Effective electron mass and volume per atom of crystals of space group P2_1/m

The table below lists effective electron mass and volume per atom for 8 crystals of space group P2_1/m. All values are calculated, using PBE in GPAW 26.7.0.

```
crystal   electron mass (mₑ)  volume per atom (Å³)
K2Ge2Se5               0.366                  34.6
Hf2GeN4                0.420                  15.1
Si2GeN4                0.428                  11.4
HfSnO4                 0.429                  12.0
HfGeO4                 0.467                  11.8
RbGeI3                 0.595                  46.3
BaCNClO                0.788                  20.1
ZrGeO4                 1.217                  12.0
```

RbGeI3 has the largest volume per atom, at 46.3 Å³. Si2GeN4 has the smallest, at 11.4 Å³. There is no clear trend between effective electron mass and volume per atom in these crystals. I split the table. The 4 crystals that contain oxygen average 14.0 Å³ in volume per atom. The remaining ones average 26.9 Å³.